## Results for crystals of the CdI2 type, densities of states near the Fermi level

Here are the calculated densities of states near the Fermi level for 12 crystals of the CdI2 type, obtained with PBE in SIESTA. The structures used here were relaxed beforehand with PBEsol. Unlike the other columns, the mean atomic mass follows directly from the formula.

```
crystal,DOS within 0.2 eV of the Fermi level (states/eV per atom),mean atomic mass (u)
TaW2,0.430,182.9
Ta2C,0.230,124.6
NbW2,0.441,153.5
PtTe2,0.423,150.1
In2Ni,0.624,96.1
In2Au,0.347,142.2
In2Ag,0.308,112.5
In2Cu,0.324,97.7
TiW2,1.040,138.5
V2C,0.502,38.0
W2Mo,0.490,154.5
Fe2Ni,1.143,56.8
```

In this table the mean atomic mass and the density of states near the Fermi level show no clear relation. Of the crystals in the table, Fe2Ni has the highest density of states near the Fermi level, 1.143 states/eV per atom, and Ta2C the lowest density of states near the Fermi level, 0.230 states/eV per atom. Along In2Cu 0.324 states/eV per atom, In2Ag 0.308 states/eV per atom, In2Au 0.347 states/eV per atom, where only one element moves down a group, the density of states near the Fermi level does not change in one direction.